# Screening results: density and mean nearest-neighbour distance for crystals of space group Fm-3m

Using UPET with PET-OMat-S, we computed the density and mean nearest-neighbour distance for a set of 8 crystals of space group Fm-3m, listed in the table that follows. One column, the mean atomic mass, is simply worked out from the formula rather than calculated.

\begin{tabular}{lrrr}
\hline
crystal & mean atomic mass (u) & density (g/cm³) & mean nearest-neighbour distance (Å) \\
\hline
Li6CoCl8 & 26 & 2.3 & 2.515 \\
Sr2MnCoO6 & 39 & 5.4 & 2.098 \\
Sc6TlSnB2 & 61 & 5.0 & 2.529 \\
Ni3Sn & 74 & 9.4 & 2.564 \\
Rb2SnBr6 & 85 & 3.8 & 2.928 \\
Tl3PBr6 & 112 & 5.2 & 2.913 \\
WMo3 & 118 & 12.3 & 2.743 \\
NiW3 & 153 & 16.8 & 2.693 \\
\hline
\end{tabular}

The highest density belongs to NiW3 and the lowest density to Li6CoCl8, with 16.8 g/cm³ and 2.3 g/cm³ respectively. There is a general tendency for a higher mean atomic mass to come with a higher density, with some exceptions. Not every crystal fits, though. Sr2MnCoO6 has a density of 5.4 g/cm³ against 3.8 g/cm³ for Rb2SnBr6, but its mean atomic mass, at 39 u, is lower than the 85 u of Rb2SnBr6. Why is Rb2SnBr6 less dense than Sr2MnCoO6 when its atoms are heavier? Each atom takes up more room (37.3 Å³ against 11.7 Å³), and that outweighs the extra mass.